### Calculated ionisation energy, mean nearest-neighbour distance and band gap of films that contain zinc

Calculations with LDA in SIESTA 5.4.2 were carried out for 9 films that contain zinc. The table gives the resulting ionisation energy, mean nearest-neighbour distance and band gap.

| crystal | crystal structure | film | ionisation energy (eV) | mean nearest-neighbour distance (Å) | band gap (eV) |
|---|---|---|---|---|---|
| Zn2TeSe(11-20) | R3m | 6.2 Å | 5.6 | 2.459 | 1.73 |
| Zn2SeS(010) | Pmc2_1 | 13.7 Å | 6.0 | 2.336 | 1.87 |
| ZnTe(110) | zinc blende | 6.6 Å | 5.3 | 2.589 | 1.65 |
| ZnF2(001) | – | 8 Å, Zn at the surface | 7.6 | 1.936 | 3.95 |
| MgZnO2(110) | P4/mmm | 10.6 Å | 4.6 | 2.088 | 1.63 |
| Mg3Zn2O5(0001) | – | 11 Å, Zn at the surface | 6.2 | 2.034 | 2.26 |
| MgZnSe2(10-10) | P6_3mc | 10.8 Å | 5.9 | 2.433 | 1.79 |
| ZnSiO3(100) | C2/m | 5.9 Å | 7.4 | 1.789 | 3.00 |
| Mg2ZnCdO4(001) | – | 12 Å, Cd at the surface | 4.8 | 2.091 | 0.64 |

ZnF2(001) shows the highest ionisation energy, 7.6 eV, whereas MgZnO2(110) shows the lowest, 4.6 eV. Crystals with a higher ionisation energy tend to have a larger band gap as well. Mg2ZnCdO4(001) and MgZnO2(110) run against this tendency. Mg2ZnCdO4(001) has the higher ionisation energy of the two (4.8 eV against 4.6 eV), yet its band gap is smaller (0.64 eV against 1.63 eV). The mean ionisation energy is 5.4 eV among the 4 crystals that contain magnesium and 6.4 eV among those that do not.